### Computed degree of spin polarisation near the Fermi level and lattice parameter a for crystals of space group I-4m2 that contain oxygen

For 9 crystals of space group I-4m2 that contain oxygen, the table gives the degree of spin polarisation near the Fermi level and lattice parameter a. The calculations used PBE as implemented in VASP. The mean atomic mass follows directly from the formula and was not calculated.

```
crystal	degree of spin polarisation (%)	mean atomic mass (u)	a (Å)
NbMnO4	81	35	3.92
Li2CrFeO4	15	23	4.02
TiVO4	95	27	3.77
NbVO4	89	35	3.88
CoSbO4	52	41	3.92
ErTaO4	100	69	4.02
ErVO4	97	47	3.90
CdCo2O3	83	46	3.36
Li2MnFeO4	44	24	4.08
```

There is a tendency for the degree of spin polarisation near the Fermi level to increase with the mean atomic mass. CoSbO4 and TiVO4 go against this tendency. The mean atomic mass of CoSbO4 is higher (41 u against 27 u), yet its degree of spin polarisation near the Fermi level is lower (52 % against 95 %).